This entry gives the calculated maximum shift of a host atom, outward shift of the neighbours and defect formation energy for 10 point defects in crystals that contain bismuth, obtained with rVV10 in the unnamed code.

| crystal | crystal structure | defect | max. shift of a host atom (Å) | mean outward shift of neighbours (Å) | defect formation energy (eV) |
|---|---|---|---|---|---|
| Bi2Sb2Te5S | Cm | Te vacancy (site 1 of 5), cell of 29 atoms | 0.24 | −0.2 | 1.41 |
| GeBi4Te7 | P-3m1 | Te vacancy (site 1 of 4), cell of 35 atoms | 0.21 | −0.2 | 1.67 |
| In2Bi2As3Br3 | – | Br vacancy (site 1 of 3), sheet, cell of 19 atoms | 1.00 | −0.1 | 2.26 |
| GeBi3SbSe7 | P3m1 | Ge-on-Se antisite (site 7 of 7), cell of 36 atoms | 0.12 | −0.1 | 1.96 |
| Bi2Sb2Te3Se3 | R3m | Se vacancy (site 2 of 3), cell of 29 atoms | 0.23 | −0.1 | 2.02 |
| GeBi2Te4 | R3m | Te vacancy (next to 3 Bi and 3 Ge), cell of 27 atoms | 0.19 | −0.1 | 1.73 |
| GeBi2Sb2Te7 | P3m1 | Sb vacancy (site 2 of 2), cell of 35 atoms | 0.22 | 0.0 | 1.82 |
| BiBrO | P4/nmm | Br vacancy, cell of 23 atoms | 0.05 | 0.0 | 3.20 |
| Bi4Te3Se3 | R3m | Te-on-Bi antisite (site 3 of 4), cell of 30 atoms | 0.18 | 0.0 | 1.20 |
| GeBiSb3Se7 | P3m1 | Se-on-Sb antisite (site 3 of 3), cell of 36 atoms | 0.18 | 0.1 | 1.54 |

Of all entries, the Br vacancy in BiBrO has the highest defect formation energy (3.20 eV) and the Te-on-Bi antisite in Bi4Te3Se3 the lowest defect formation energy (1.20 eV). Knowing the defect formation energy of a crystal here says little about its outward shift of the neighbours.

All defects carry no charge. Their energies assume that atoms are exchanged with the pure elements.